Table of crystals that contain lithium with their minimum optical phonon frequency, mean nearest-neighbour distance, effective hole mass and Young's modulus

Below you'll find minimum optical phonon frequency, mean nearest-neighbour distance, effective hole mass and Young's modulus for 9 crystals that contain lithium. These are calculated values (LDA, run in VASP 6.6.1).

\begin{tabular}{lrrrrr}
\hline
crystal & structure & min. optical phonon at Γ (cm⁻¹) & mean nearest-neighbour distance (Å) & hole mass (mₑ) & Young's modulus (GPa) \\
\hline
LiTaO2 & P6\_3/mmc & 55.53 & 2.087 & 0.6 & 300 \\
Li5InTeN2 & P4/mmm & 103.24 & 2.109 & 0.6 & 68 \\
LiAlSe2 & R-3m & 110.90 & 2.582 & 0.5 & 101 \\
NaLi2As & Heusler & 162.74 & 2.716 & 0.3 & 73 \\
Li2TaSbO6 & R3 & 173.91 & 1.949 & 1.9 & 261 \\
CaLiBi & half-Heusler & 176.77 & 3.055 & 1.2 & 37 \\
Li3Sb & Fm-3m & 182.93 & 2.778 & 0.3 & 70 \\
Li2S & antifluorite & 355.70 & 2.413 & 0.7 & 86 \\
Li2O & antifluorite & 481.38 & 1.950 & 1.3 & 183 \\
\hline
\end{tabular}

There is a general tendency for the mean nearest-neighbour distance to be smaller where the Young's modulus is higher, with some exceptions. It doesn't hold for LiAlSe2 and Li5InTeN2. With 101 GPa against 68 GPa, LiAlSe2 has the higher Young's modulus of the two, yet its mean nearest-neighbour distance (2.582 Å) is larger than that of Li5InTeN2 (2.109 Å).

Split the table by whether the crystals contain oxygen: the 3 that do average 248 GPa in Young's modulus, the others 72 GPa. The Young's modulus ranges from 37 GPa for CaLiBi up to 300 GPa for LiTaO2.